# Reading a table of densities of states near the Fermi level for crystals that contain copper

We calculated the densities of states near the Fermi level of 12 crystals that contain copper with LDA, running the calculations in SIESTA. The table gathers the results. Before these calculations, the crystal structures had been relaxed with a different method, PBE+D3(BJ). Unlike the other values, the mean atomic mass is simply worked out from the formula of each crystal.

| crystal | structure | mean atomic mass (u) | DOS within 0.2 eV of the Fermi level (states/eV per atom) |
|---|---|---|---|
| MgCuBr3Cl | Cm | 60.5 | 0.811 |
| Cu2TeS | P4mm | 71.7 | 0.585 |
| CuBi2 | I4/mmm | 160.5 | 0.503 |
| CuSnO2 | P4mm | 53.6 | 0.479 |
| CuSiO3 | Pmn2_1 | 27.9 | 0.457 |
| Cu2PbP2Cl2 | Fmm2 | 66.7 | 0.409 |
| CuSn2 | I4/mmm | 100.3 | 0.378 |
| In2Cu | I4/mmm | 97.7 | 0.350 |
| Al2Cu | I4/mmm | 39.2 | 0.341 |
| TiCuBi2O6 | P4mm | 62.5 | 0.306 |
| ZnCuSn2O4 | P4mm | 53.8 | 0.245 |
| CuSn3O4 | P4mm | 60.5 | 0.221 |

For density of states near the Fermi level, the table runs from 0.221 states/eV per atom for CuSn3O4 up to 0.811 states/eV per atom for MgCuBr3Cl. The density of states near the Fermi level and the mean atomic mass do not follow each other in any clear way across these crystals. Group the crystals by whether they contain oxygen. The 5 that do have a mean density of states near the Fermi level of 0.342 states/eV per atom, the others one of 0.482 states/eV per atom.